The data set covers 15 point defects in crystals that contain sulfur. For each of them the gap between filled and empty levels and defect formation energy were calculated in Quantum ESPRESSO with PBEsol, and the results are listed in the table.

| crystal | crystal structure | defect | gap between filled and empty levels (eV) | defect formation energy (eV) |
|---|---|---|---|---|
| Zn3Cd2Se2S3 | R3m | S-on-Cd antisite (next to 4 S), cell of 30 atoms | 1.05 | 3.0 |
| Cd2HgS3 | P3m1 | S vacancy (site 4 of 6), cell of 35 atoms | 0.50 | 2.1 |
| Zr2SN2 | P6_3/mmc | N-on-S antisite, cell of 30 atoms | 0.00 | 3.9 |
| Zr2SiGeS2 | P-4m2 | Ge vacancy, cell of 23 atoms | 0.00 | 2.1 |
| Sc2CS | R3m | C vacancy, cell of 27 atoms | 0.00 | 0.6 |
| MgCd3Se2S2 | Cmm2 | Cd interstitial, cell of 33 atoms | 0.74 | 2.5 |
| MgSc2S4 | spinel | H interstitial, cell of 29 atoms | 0.00 | 1.3 |
| Zn4Te2SeS | P-42m | S interstitial, cell of 33 atoms | 1.22 | 0.9 |
| Cd4Te2SeS | Pmm2 | Se-on-Te antisite, cell of 32 atoms | 0.37 | -0.4 |
| Cd3SeS2 | P31m | S vacancy (site 2 of 2), cell of 35 atoms | 1.41 | 2.5 |
| Bi2SO2 | P-3m1 | Bi interstitial, cell of 31 atoms | 0.00 | 4.2 |
| SnPbTeS | R3m | Pb vacancy, cell of 27 atoms | 0.00 | 1.1 |
| Hf2TiS6 | – | Hf-on-Ti antisite, sheet, cell of 36 atoms | 0.65 | -0.8 |
| TiCdSb2S6 | R3 | Sb vacancy (site 1 of 2), cell of 29 atoms | 0.00 | 2.5 |
| Ge2SnS3 | P3m1 | Ge vacancy (site 1 of 2), cell of 23 atoms | 0.00 | 0.5 |

The defect formation energy ranges from -0.8 eV for the Hf-on-Ti antisite in Hf2TiS6 up to 4.2 eV for the Bi interstitial in Bi2SO2. No clear trend connects the defect formation energy with the gap between filled and empty levels here. Defect energies in this data set are for neutral defects, with atoms exchanged with the pure elements.